## Net spin moment per atom and degree of spin polarisation near the Fermi level of crystals that contain manganese: calculated values

Calculations with r2SCAN+rVV10 in the unnamed plane-wave code gave the net spin moment per atom and degree of spin polarisation near the Fermi level for 7 crystals that contain manganese, which are tabulated below. The crystal structures had been relaxed with PBE before these calculations. The mean atomic mass in the table was obtained directly from the formula and not from the calculations.

| crystal | structure | net moment per atom (μB) | mean atomic mass (u) | degree of spin polarisation (%) |
|---|---|---|---|---|
| VMnB2O6 | R-3 | 0.600 | 22.35 | 100.00 |
| LuMnCoSi2 | I-4m2 | 0.668 | 69.00 | 52.74 |
| MnBiSO2 | P4mm | 0.800 | 65.60 | 100.00 |
| Mn5Pt2Re | P4/mmm | 0.889 | 106.38 | 22.73 |
| MnCrAlSb | P2_1 | 1.256 | 63.92 | 68.35 |
| Mn3RuN | C2 | 1.384 | 55.98 | 12.44 |
| Mn3Zn2Cr3C2 | P-4m2 | 1.584 | 47.56 | 16.05 |

The net spin moment per atom ranged from 0.600 μB for VMnB2O6 to 1.584 μB for Mn3Zn2Cr3C2. The data showed a general tendency for the degree of spin polarisation near the Fermi level to be lower where the net spin moment per atom was larger. Against this tendency, the net spin moment per atom of MnBiSO2 (0.800 μB) exceeded that of LuMnCoSi2 (0.668 μB), while the degree of spin polarisation near the Fermi level of MnBiSO2, at 100.00 %, was higher than that of LuMnCoSi2, at 52.74 %.